# Surface energy and electron affinity of films that contain tin

For 9 films that contain tin, the surface energy and electron affinity were calculated with LDA in GPAW and are given in the table.

<table>
<tr><th>crystal</th><th>crystal structure</th><th>film</th><th>surface energy (J/m²)</th><th>electron affinity (eV)</th></tr>
<tr><td>SnSiO4(010)</td><td>Cmmm</td><td>15.9 Å</td><td>1.5</td><td>5.74</td></tr>
<tr><td>Si3GeSnC3(11-20)</td><td>P3m1</td><td>8.3 Å</td><td>1.1</td><td>4.54</td></tr>
<tr><td>TiSnO4(100)</td><td>I-4m2</td><td>5.7 Å</td><td>0.9</td><td>4.50</td></tr>
<tr><td>ZnSnO3(001)</td><td>C2/m</td><td>11.6 Å</td><td>0.9</td><td>6.34</td></tr>
<tr><td>HfSnS3(010)</td><td>Pnma</td><td>5.5 Å</td><td>0.8</td><td>4.44</td></tr>
<tr><td>ZrSnS4(110)</td><td>Imma</td><td>5.1 Å</td><td>0.5</td><td>5.30</td></tr>
<tr><td>SnPbTe2(11-20)</td><td>R-3m</td><td>8.9 Å</td><td>0.4</td><td>4.21</td></tr>
<tr><td>SnSe(001)</td><td>rock salt</td><td>8.9 Å</td><td>0.4</td><td>4.09</td></tr>
<tr><td>BaSnS2(010)</td><td>P2_1/c</td><td>5.9 Å</td><td>0.3</td><td>2.18</td></tr>
</table>

The tendency is clear but not strict: a larger electron affinity usually means a higher surface energy. ZrSnS4(110) goes against this: its electron affinity is larger than that of TiSnO4(100) (5.30 eV against 4.50 eV), yet its surface energy is lower (0.5 J/m² against 0.9 J/m²). Mean surface energy: 1.1 J/m² for the 3 crystals that contain oxygen, 0.6 J/m² for the rest.